Summary of effective electron mass, minimum direct gap and effective hole mass for crystals that contain germanium

The table below gives the calculated effective electron mass, minimum direct gap and effective hole mass of 10 crystals that contain germanium, obtained with PBE in CP2K 2026.2. All structures were relaxed with PBEsol before these calculations. The mean atomic mass is not a calculated result but follows from the formula.

```
crystal    structure  electron mass (mₑ)  mean atomic mass (u)  minimum direct gap (eV)  hole mass (mₑ)
SiGeO4          P6_3               0.544                    27                      4.5            2.10
Si3GeO8         Cmmm               0.418                    24                      3.7            1.30
Si6GeC7          R3m               0.409                    23                      3.2            0.65
Zn2SiGeN4         Pc               0.263                    36                      2.7            1.06
Zr3GeO8         Cmmm               0.697                    40                      2.3            2.03
In2Ge2O7        C2/m               0.238                    44                      2.0            1.31
SiGe2SnO8       Cmmm               0.249                    35                      1.8            1.46
ZrHfGe2O8       Pmm2               0.269                    45                      1.1            1.72
CdGeP2         I-42d               0.080                    62                      0.9            0.16
Si2Ge3Sn        C222               0.138                    65                      0.5            0.09
```

Zr3GeO8 has the largest effective electron mass in the table (0.697 mₑ), and CdGeP2 the smallest effective electron mass (0.080 mₑ). The minimum direct gap generally follows the effective electron mass: where one is larger, the other is usually larger. Compare Zr3GeO8 and Si3GeO8: 0.697 mₑ against 0.418 mₑ for the effective electron mass, but 2.3 eV against 3.7 eV for the minimum direct gap, so the minimum direct gap of Zr3GeO8 is smaller despite its larger effective electron mass. Likewise, ZrHfGe2O8 has a larger effective electron mass than In2Ge2O7 (0.269 mₑ and 0.238 mₑ respectively), although the minimum direct gap of ZrHfGe2O8, 1.1 eV, is smaller than that of In2Ge2O7, 2.0 eV. Of the crystals listed, 6 contain oxygen. Their mean effective electron mass is 0.402 mₑ, compared with 0.223 mₑ for the rest.